**Results for films that contain vanadium: work function and density of states near the Fermi level**

The table below gives the work function and density of states near the Fermi level of 8 films that contain vanadium, all calculated with r2SCAN+rVV10 in VASP. For the geometries, I used structures that had been relaxed with PBE beforehand.

| crystal | crystal structure | film | work function (eV) | DOS within 0.2 eV of the Fermi level (states/eV per atom) |
|---|---|---|---|---|
| TiVW2N2(100) | Imm2 | 4.2 Å | 3.81 | 0.731 |
| VSi2(0001) | P6_222 | 8.5 Å | 4.22 | 0.938 |
| TiVSi4(001) | P2/c | 8.1 Å | 4.23 | 0.578 |
| TaVH(010) | Fdd2 | 4.5 Å | 4.54 | 0.745 |
| VW3Si8(010) | Immm | 3.9 Å | 4.57 | 1.002 |
| V2Cl(001) | C222 | 5.7 Å | 4.70 | 2.220 |
| V3Ga(010) | Cmmm | 6.2 Å | 4.71 | 1.107 |
| VPt2(001) | Immm | 16.9 Å | 5.34 | 0.996 |

The work function ranges from 3.81 eV for TiVW2N2(100) up to 5.34 eV for VPt2(001). There is a general tendency for the density of states near the Fermi level to be higher where the work function is larger. VPt2(001) has a larger work function than V2Cl(001) (5.34 eV against 4.70 eV), but its density of states near the Fermi level, 0.996 states/eV per atom, is lower than that of V2Cl(001), 2.220 states/eV per atom.